For this exercise I calculated the density and lattice parameter a of 11 crystals with the rock-salt structure with PBEsol+D4, running the unnamed code, and collected the results in the table below. The mean atomic mass in the table is not a result of the calculations. It follows from the formula alone.

```
crystal  mean atomic mass (u)  density (g/cm³)  a (Å)
LaS                        85              5.9  5.775
HfN                        96             14.1  4.488
CdO                        64              8.4  4.668
TaN                        97             15.6  4.363
ZrN                        53              7.5  4.537
CsBr                      106              3.9  7.138
HfC                        95             13.0  4.595
SnSb                      120              7.3  6.037
InTe                      121              7.0  6.114
CaO                        28              3.5  4.751
ScAs                       60              5.1  5.377
```

A higher density tends to come with a smaller lattice parameter a here, although the pattern is not strict. Among the exceptions I count InTe and CaO. Here the crystal with the higher density, InTe (7.0 g/cm³ against 3.5 g/cm³), has the larger lattice parameter a (6.114 Å against 4.751 Å). The same happens with SnSb and ScAs. Although the density of SnSb is higher than that of ScAs (7.3 g/cm³ and 5.1 g/cm³), the lattice parameter a of SnSb is larger: 6.037 Å compared with 5.377 Å. The largest lattice parameter a in the table belongs to CsBr (7.138 Å), the smallest to TaN (4.363 Å). The 3 crystals that contain nitrogen have a mean lattice parameter a of 4.463 Å. For the others the mean is 5.557 Å.